Mean nearest-neighbour distance and surface energy of films with (110) faces

The table lists mean nearest-neighbour distance and surface energy for 13 films with (110) faces, calculated with MACE-MPA-0 in MACE 0.3.16.

```
crystal	crystal structure	film	mean nearest-neighbour distance (Å)	surface energy (J/m²)
Si2N2O(110)	Cmc2_1	18.7 Å	1.67	1.798
Mg2As2O7(110)	C2/m	15.5 Å	1.77	0.466
Cu4SO(110)	P-43m	6.4 Å	1.95	0.517
Ti3Pb2O8(110)	C2/m	10.6 Å	1.96	0.440
MnCoNi2B2(110)	Fmm2	5.4 Å	2.04	2.565
Mg3Zn2O5(110)	I4/mmm	8.5 Å	2.13	0.687
AlCuS2(110)	I-42d	5.7 Å	2.23	0.472
Ni3Sn4(110)	C2/m	7.6 Å	2.58	0.994
AlSb(110)	zinc blende	4.4 Å	2.65	0.461
ZnSnSb2(110)	I-42d	6.7 Å	2.70	0.379
PtRh(110)	P4/mmm	7.7 Å	2.72	2.064
MgSc(110)	CsCl type	12.6 Å	3.07	0.977
TlPbI3(110)	Cmcm	13.1 Å	3.21	0.116
```

Mean nearest-neighbour distance spans from 1.67 Å for Si2N2O(110) to 3.21 Å for TlPbI3(110). In this set, surface energy does not follow mean nearest-neighbour distance in any clear way. ZnSnSb2(110) and PtRh(110) differ little in mean nearest-neighbour distance, 2.70 Å against 2.72 Å, yet clearly in surface energy, 0.379 J/m² against 2.064 J/m².